Below, 7 crystals that contain lead with their bulk modulus, longitudinal speed of sound, Debye temperature and density of states near the Fermi level, each value calculated at the PBEsol level in VASP.

| crystal | structure | bulk modulus (GPa) | longitudinal speed of sound (km/s) | elastic Debye temperature (K) | DOS within 0.2 eV of the Fermi level (states/eV per atom) |
|---|---|---|---|---|---|
| Si5Sn2Pb | P-42m | 64.1 | 4.9 | 319.4 | 0.0 |
| SiGe2Pb | Pmm2 | 55.9 | 4.0 | 255.9 | 0.1 |
| Si2Pb | P3m1 | 57.0 | 4.2 | 267.2 | 0.1 |
| RhPb | P6/mmm | 130.1 | 4.1 | 264.0 | 0.4 |
| LuPd2Pb | Heusler | 115.6 | 3.4 | 184.3 | 0.5 |
| RhPb | R-3m | 127.0 | 3.6 | 201.3 | 0.5 |
| YPb3 | Cu3Au type | 56.6 | 2.6 | 122.2 | 0.6 |

Density of states near the Fermi level ranges from 0.0 states/eV per atom for Si5Sn2Pb to 0.6 states/eV per atom for YPb3. Sorting by Debye temperature roughly reverses the order by density of states near the Fermi level, with a higher Debye temperature usually meaning a lower density of states near the Fermi level. RhPb (P6/mmm) goes against this: its Debye temperature is higher than that of SiGe2Pb (264.0 K against 255.9 K), yet its density of states near the Fermi level is higher (0.4 states/eV per atom against 0.1 states/eV per atom). 3 of the crystals contain silicon. Their mean density of states near the Fermi level is 0.1 states/eV per atom, compared with 0.5 states/eV per atom for the rest. With Debye temperature at 267.2 K and 264.0 K, Si2Pb and RhPb (P6/mmm) are almost equal there, yet their density of states near the Fermi level differs: 0.1 states/eV per atom against 0.4 states/eV per atom.